### Birefringence, mean nearest-neighbour distance and static permittivity of crystals that contain fluorine

What follows are the calculated birefringence, mean nearest-neighbour distance and static permittivity of 7 crystals that contain fluorine. The method was r2SCAN, and the program was the unnamed code.

```
crystal            structure  birefringence, extraordinary less ordinary index  mean nearest-neighbour distance (Å)  static relative permittivity
BaF2                   P-62m                                            -0.013                                 2.66                         11.32
Cs2ZrF6                Fm-3m                                             0.000                                 2.29                          7.18
KMgF3       cubic perovskite                                             0.000                                 2.16                          6.15
MgF2                P4_2/mnm                                             0.013                                 1.98                          5.10
MgHfF6                   R-3                                             0.000                                 1.98                          5.16
CaTiF6                 Fm-3m                                             0.000                                 1.92                          5.88
RbBe2BO3F2               R32                                            -0.071                                 1.60                          4.84
```

Crystals with a larger mean nearest-neighbour distance tend to have a higher static permittivity as well. MgF2 and CaTiF6 break the pattern. The mean nearest-neighbour distance of MgF2, 1.98 Å, is larger than the 1.92 Å of CaTiF6. Even so, its static permittivity is lower: 5.10 against 5.88. BaF2 has the highest static permittivity in the table. The lowest belongs to RbBe2BO3F2.